This table covers 15 crystals of space group P4/mmm. It shows the Fermi velocity and density of each. The values were computed with LDA, using GPAW.

```
crystal	mean Fermi velocity (×10⁵ m/s)	density (g/cm³)
LiAs	13.60	4.428
TeSe3	12.83	6.426
ZnPt	11.55	15.991
ZrNbN2	9.18	8.134
Au2BiSb	8.75	13.404
NbMo3	7.34	10.239
HfNbC2	7.14	10.812
ScTiN2	6.78	5.087
WClO2	6.46	6.237
NbRh	6.33	10.836
Al2RhIr	4.57	11.133
MnZn2Ni	3.87	8.805
TiAl	3.63	4.057
HfTiSi2	3.33	6.886
CsCeO2	1.12	5.960
```

LiAs has the highest Fermi velocity in the table, at 13.60 ×10⁵ m/s. CsCeO2 has the lowest, at 1.12 ×10⁵ m/s. The Fermi velocity and the density seem unrelated in this set. Consider the 3 crystals that contain titanium. On average their Fermi velocity is 4.58 ×10⁵ m/s. The other crystals average 7.73 ×10⁵ m/s.